## Table of work function and surface energy for films that contain cobalt

This table contains 8 films that contain cobalt together with their work function and surface energy, each calculated with PBE as implemented in GPAW 26.7.0.

```
crystal        crystal structure   film  work function (eV)  surface energy (J/m²)
ScCoTe(110)         half-Heusler  6.4 Å                3.49                   1.29
CoIrSi2(001)                P2_1  9.3 Å                4.64                   1.49
VCoSi(110)          half-Heusler  7.7 Å                4.39                   2.67
YCoIrSi2(100)              I-4m2  9.9 Å                4.27                   2.07
CoSn2(101)                I4/mcm  6.2 Å                4.24                   0.74
Co2Rh(10-10)           CdI2 type  4.5 Å                4.72                   2.25
CoCu3(110)                 Fm-3m  6.1 Å                4.69                   1.48
FeCoB2(100)               Pmn2_1  7.5 Å                5.00                   2.98
```

Of the crystals in the table, FeCoB2(100) has the largest work function (5.00 eV) and ScCoTe(110) the smallest work function (3.49 eV). The work function tends to increase with the surface energy: crystals whose surface energy is higher mostly have a larger work function. VCoSi(110) and CoCu3(110) do not follow this trend. VCoSi(110) has the higher surface energy (2.67 J/m² against 1.48 J/m²), but its work function is smaller (4.39 eV against 4.69 eV).